Using VASP at the LDA level, we calculated the substitution energy, distance to the site's neighbours and change in volume per atom of 11 point defects in crystals that contain tin. The results are tabulated below.

| crystal | crystal structure | defect | substitution energy (eV) | mean distance to neighbours (Å) | change in volume (%) |
|---|---|---|---|---|---|
| Zn2GeSnO6 | R3 | Au-doped, cell of 40 atoms | 5.07 | 2.1337 | 2.257 |
| MgSnSeS | R3m | Cu-doped, cell of 28 atoms | 2.52 | 2.7361 | -1.414 |
| Mg2SiSnN4 | I-4 | Ge-doped, cell of 32 atoms | 2.42 | 1.8561 | 1.251 |
| ZrSnS4 | Imma | P-doped, cell of 24 atoms | 2.30 | 2.6636 | -0.752 |
| BeSnAs2 | R3m | Si-doped, cell of 28 atoms | 1.69 | 2.3533 | -0.267 |
| GeSn3O8 | Immm | Ga-doped, cell of 24 atoms | 1.54 | 1.9880 | -1.732 |
| AuSn | NiAs type | Pb-doped, cell of 32 atoms | 0.27 | 2.9229 | 0.516 |
| InAg6Sn | P4/mmm | Sb-doped, +3% biaxial strain in the (001) plane, cell of 32 atoms | 0.20 | 2.9465 | 0.182 |
| Si3Sn | R3m | Al-doped, cell of 28 atoms | 0.01 | 2.4105 | -1.587 |
| Si3GeSnC3 | P3m1 | Ga-doped, cell of 32 atoms | -0.23 | 2.2923 | -0.654 |
| Si4SnC5 | R3m | N-doped, cell of 40 atoms | -0.41 | 1.9319 | -0.148 |

Of the crystals listed, Sb-doped InAg6Sn has the largest distance to the site's neighbours (2.9465 Å) and Ge-doped Mg2SiSnN4 the smallest (1.8561 Å). The distance to the site's neighbours does not appear to follow the change in volume per atom in any consistent way here. The 4 crystals that contain silicon have a mean distance to the site's neighbours of 2.1227 Å, compared with 2.5349 Å for the rest.

Defect energies are given for neutral defects, with atoms exchanged with the pure elements.